## Computed density and volume per atom for crystals of space group I4/mmm

Using VASP with PBE, we computed the density and volume per atom of 11 crystals of space group I4/mmm, and the table reports the results. Only the mean atomic mass is not a computed quantity here, as it is determined by the formula.

| crystal | mean atomic mass (u) | density (g/cm³) | volume per atom (Å³) |
|---|---|---|---|
| Be7Te | 23.8 | 2.313 | 17.1 |
| MgB2 | 15.3 | 2.394 | 10.6 |
| K2Nb2O | 56.0 | 2.931 | 31.7 |
| BaBe3 | 41.1 | 3.631 | 18.8 |
| Y2Si2F | 50.6 | 4.289 | 19.6 |
| CrN2 | 26.7 | 4.312 | 10.3 |
| P2Te | 63.2 | 4.789 | 21.9 |
| Mg2ZnTe3 | 82.8 | 5.307 | 25.9 |
| Cu3O2 | 44.5 | 6.066 | 12.2 |
| Ga4As3N | 64.7 | 6.081 | 17.7 |
| Ge2Sn3 | 100.3 | 6.732 | 24.7 |

The values of the volume per atom span a range between CrN2, at 10.3 Å³, and K2Nb2O, at 31.7 Å³. As a rule, though not without exceptions, the crystals with the larger volumes per atom also show the higher mean atomic masses. K2Nb2O runs against this trend. Its volume per atom is larger than that of Ga4As3N (31.7 Å³ against 17.7 Å³), yet its mean atomic mass is lower (56.0 u against 64.7 u).